Calculations with MACE-MPA-0 in MACE supplied the Poisson's ratio and transverse speed of sound shown for the 11 crystals that contain titanium in this table. Calculations of this kind do not show whether all of these crystals can actually be made, and some of them exist only on paper.

| crystal | structure | Poisson's ratio | transverse speed of sound (km/s) |
|---|---|---|---|
| TiTaNb2 | P4mm | 0.456 | 1.1 |
| Ti3Ag | Cu3Au type | 0.426 | 1.7 |
| Ti2AgPd | Pmm2 | 0.413 | 1.7 |
| HfTiPb2O6 | Fm-3m | 0.388 | 2.2 |
| Y2HfTiO7 | Cm | 0.358 | 2.7 |
| Ti2MnCdO6 | R3 | 0.347 | 3.3 |
| Ti2ZnAg | P4/mmm | 0.336 | 2.5 |
| TiTaCo5Ru | Pmm2 | 0.313 | 3.0 |
| ZrHfTiN3 | C2/m | 0.282 | 3.9 |
| TiSi2SnO8 | Immm | 0.251 | 5.2 |
| TiSiO4 | P2 | 0.123 | 2.9 |

- Sorting the table by transverse speed of sound shows the Poisson's ratio changing in the opposite direction in most cases, if not in all.
- Not every pair follows it, however. For Ti2MnCdO6 the transverse speed of sound is 3.3 km/s and for TiSiO4 it is 2.9 km/s, so Ti2MnCdO6 has the higher transverse speed of sound, but its Poisson's ratio of 0.347 is higher than the 0.123 found for TiSiO4.
- Taking only the 3 crystals that contain silver, the transverse speed of sound averages 2.0 km/s, whereas the others average 3.0 km/s.